## Maximum atomic spin moment and gap between filled and empty levels of carbon-doped crystals, calculated values

The table lists the maximum atomic spin moment and gap between filled and empty levels of 10 carbon-doped crystals, calculated with PBEsol in VASP 6.6.1.

| crystal | crystal structure | defect | max. spin moment of an atom (μB) | gap between filled and empty levels (eV) |
|---|---|---|---|---|
| MgSiN2 | Pna2_1 | C-doped, cell of 32 atoms | 0.30 | 0.34 |
| Ge3N4 | P6_3/m | C-doped, cell of 42 atoms | 0.37 | 0.76 |
| Al3InN4 | P-43m | C-doped, cell of 32 atoms | 0.26 | 0.37 |
| Si3N4 | I-43d | C-doped, cell of 28 atoms | 0.34 | 0.74 |
| ZrSiO4 | I4_1/amd | C-doped, cell of 36 atoms | 0.72 | 0.96 |
| Sn3N4 | P31c | C-doped, cell of 28 atoms | 0.39 | 0.33 |
| HfGe2N4 | Cc | C-doped, cell of 28 atoms | 0.27 | 0.29 |
| Si2GeN4 | Cc | C-doped, cell of 28 atoms | 0.33 | 0.72 |
| YScAlInN4 | Cm | C-doped, cell of 32 atoms | 0.24 | 0.04 |
| Si3Ge3N8 | C2 | C-doped, cell of 28 atoms | 0.34 | 0.75 |

Crystals with a larger maximum atomic spin moment tend to have a larger gap between filled and empty levels as well. The tendency does not hold for C-doped Sn3N4 compared with C-doped Si2GeN4. Although the maximum atomic spin moment of C-doped Sn3N4 is larger, 0.39 μB as opposed to 0.33 μB, its gap between filled and empty levels of 0.33 eV is smaller than the 0.72 eV of C-doped Si2GeN4. For the 5 crystals that contain silicon, the gap between filled and empty levels averages 0.70 eV. The remaining crystals average 0.36 eV. Among the crystals listed, C-doped ZrSiO4 has the largest gap between filled and empty levels (0.96 eV) and C-doped YScAlInN4 the smallest (0.04 eV).